The following table contains calculated density of states near the Fermi level, distance to the site's neighbours and change in volume per atom for 13 point defects in crystals that contain iridium. The calculations used r2SCAN as implemented in VASP.

```
crystal      crystal structure                                           defect  DOS within 0.4 eV of the Fermi level (states/eV per atom)  mean distance to neighbours (Å)  change in volume (%)
PdPt2IrSi4                  Pm                                           25% Ge                                                       0.23                           2.6319                 2.348
Ni2PtIrSi4                  Pm                                         12.5% As                                                       0.28                           2.5720                 1.868
ThIrSi3                   I4mm  16.7% Ga, −2% biaxial strain in the (001) plane                                                       0.36                           2.5763                 1.355
Ti6Al16Ir7               Fm-3m                       Sn-doped, cell of 29 atoms                                                       0.38                           2.7342                 1.864
Ti2PtIrSi4                  Pm                                           25% Sc                                                       0.44                           2.6956                 2.471
Ni2Ir3RuSi3               P3m1                       Ag-doped, cell of 36 atoms                                                       0.65                           2.6889                 1.046
Nb3Ir                    Pm-3n                                         12.5% Pt                                                       0.73                           2.8958                 0.179
ScIr2              cubic Laves                        Y-doped, cell of 24 atoms                                                       0.75                           3.1342                 0.960
SrIr2              cubic Laves                       Ni-doped, cell of 24 atoms                                                       0.85                           2.7103                -0.644
IrRu                      R-3m                       Pt-doped, cell of 32 atoms                                                       0.91                           2.7280                 0.358
Ir5Ru3                    Amm2                                         8.33% Cu                                                       0.96                           2.7087                -0.333
PtIr7                     Cmmm                       Pd-doped, cell of 32 atoms                                                       0.99                           2.7366                -0.125
Cr3Ir                    Pm-3n                                           25% Co                                                       1.24                           2.4691                -2.465
```

The change in volume per atom ranges from -2.465 % for Cr3Ir with 25% Co to 2.471 % for Ti2PtIrSi4 with 25% Sc. The change in volume per atom tends to fall as the density of states near the Fermi level rises across the table. Contrary to this tendency, the change in volume per atom of Ti2PtIrSi4 with 25% Sc (2.471 %) is larger than that of Ni2PtIrSi4 with 12.5% As (1.868 %), even though the density of states near the Fermi level of Ti2PtIrSi4 with 25% Sc (0.44 states/eV per atom) is higher than that of Ni2PtIrSi4 with 12.5% As (0.28 states/eV per atom). The 5 crystals that contain silicon have a mean change in volume per atom of 1.818 %, the others a mean of -0.026 %.